### Results for crystals of two elements: Fermi velocity and density of states near the Fermi level

The values in the table come from PBEsol calculations in Quantum ESPRESSO 7.5 and give the Fermi velocity and density of states near the Fermi level of 18 crystals of two elements. The crystal structures come from an earlier relaxation with PBE. Unlike the other values, the mean atomic mass follows from the formula and requires no calculation.

| crystal | structure | mean atomic mass (u) | mean Fermi velocity (×10⁵ m/s) | DOS within 0.2 eV of the Fermi level (states/eV per atom) |
|---|---|---|---|---|
| PtSb | NiAs type | 158 | 7.472 | 0.48 |
| NbW2 | I4/mmm | 154 | 7.959 | 0.41 |
| AgPt | R-3m | 151 | 8.112 | 0.42 |
| CoIr | NiAs type | 126 | 3.090 | 1.39 |
| TaCu | P4/nmm | 122 | 3.168 | 0.94 |
| PdSb | NiAs type | 114 | 7.673 | 0.48 |
| Ga2Au | antifluorite | 112 | 11.267 | 0.33 |
| Ni2Pt | I4/mmm | 104 | 2.811 | 1.63 |
| HfN | rock salt | 96 | 10.685 | 0.31 |
| NiPd | R-3m | 83 | 2.806 | 1.68 |
| FePd | CsCl type | 81 | 2.641 | 1.51 |
| Si3Pb | P3m1 | 73 | 3.908 | 0.19 |
| AlGa3 | I4/mmm | 59 | 14.096 | 0.42 |
| Si2Sn | antifluorite | 58 | 10.518 | 0.61 |
| FeNi3 | P-6m2 | 58 | 2.484 | 1.21 |
| NiSi | Pmmn | 43 | 5.691 | 0.29 |
| NiSi | P6_3/mmc | 43 | 6.831 | 0.50 |
| TiAl | P4/mmm | 37 | 3.691 | 0.90 |

AlGa3 has the highest Fermi velocity in the table, 14.096 ×10⁵ m/s, and FeNi3 has the lowest, 2.484 ×10⁵ m/s. On the whole, the Fermi velocity falls as the density of states near the Fermi level rises, with some exceptions. The tendency does not hold for Si2Sn and Si3Pb. With 0.61 states/eV per atom against 0.19 states/eV per atom, Si2Sn has the higher density of states near the Fermi level, yet its Fermi velocity is higher: 10.518 ×10⁵ m/s against 3.908 ×10⁵ m/s. For the crystals that contain nickel, 5 in number, the mean Fermi velocity is 4.125 ×10⁵ m/s, while the remaining crystals average 7.252 ×10⁵ m/s.